Using Elk 10.4.9 at the PBE+SOC level, we calculated the Fermi velocity and density of states near the Fermi level of 8 crystals with the rock-salt structure. The results are tabulated below. The crystal structures were relaxed beforehand with PBEsol. Unlike the other columns, the mean atomic mass requires no calculation, as it is fixed by the formula.

| crystal | mean atomic mass (u) | mean Fermi velocity (×10⁵ m/s) | DOS within 0.2 eV of the Fermi level (states/eV per atom) |
|---|---|---|---|
| HgS | 116.3 | 5.54 | 0.4 |
| HfN | 96.2 | 10.77 | 0.3 |
| InP | 72.9 | 7.24 | 0.5 |
| InBi | 161.9 | 11.64 | 0.5 |
| InAs | 94.9 | 8.11 | 0.6 |
| MnS | 43.5 | 5.71 | 0.6 |
| AuCl | 116.2 | 3.75 | 0.3 |
| ZrN | 52.6 | 10.30 | 0.3 |

In this table, the Fermi velocity and the mean atomic mass show no clear relationship. At 11.64 ×10⁵ m/s, the Fermi velocity of InBi is the highest in the set. At the other end, AuCl has a Fermi velocity of 3.75 ×10⁵ m/s.